### Films that contain palladium: work function, mean nearest-neighbour distance and density of states near the Fermi level

We calculated the work function, mean nearest-neighbour distance and density of states near the Fermi level of 8 films that contain palladium with PBE in SIESTA 5.4.2, and the table summarizes the results.

```
crystal            crystal structure                     film  work function (eV)  mean nearest-neighbour distance (Å)  DOS within 0.2 eV of the Fermi level (states/eV per atom)
Pd3Pt2(001)                        –  10 Å, Pt at the surface                5.46                                2.760                                                        2.2
Pd2Pt4Mo3(001)                     –  12 Å, Pd at the surface                4.84                                2.737                                                        1.0
PdPtSi2(100)                  Pmn2_1                    7.1 Å                4.62                                2.411                                                        0.4
AlPd(110)                  CsCl type                    8.6 Å                4.59                                2.602                                                        0.4
Ni2PdPtSi4(010)                    –  12 Å, Pd at the surface                4.20                                2.356                                                        0.5
Ba6Pd5Pb4O15(100)                  –  10 Å, Pb at the surface                3.97                                2.213                                                        0.3
SrPd2As2(100)                 I4/mmm                    4.4 Å                3.73                                2.616                                                        0.5
LaPd2Ge2(100)                 I4/mmm                    6.6 Å                3.72                                2.654                                                        0.9
```

The density of states near the Fermi level is highest for Pd3Pt2(001) (2.2 states/eV per atom) and lowest for Ba6Pd5Pb4O15(100) (0.3 states/eV per atom). Crystals with a larger mean nearest-neighbour distance mostly have a higher density of states near the Fermi level as well, though this is a tendency and not a strict rule. The trend does not hold for AlPd(110) and Ni2PdPtSi4(010). The mean nearest-neighbour distance is 2.602 Å for AlPd(110) and 2.356 Å for Ni2PdPtSi4(010), while the density of states near the Fermi level is 0.4 states/eV per atom and 0.5 states/eV per atom respectively, so the density of states near the Fermi level of AlPd(110) is lower.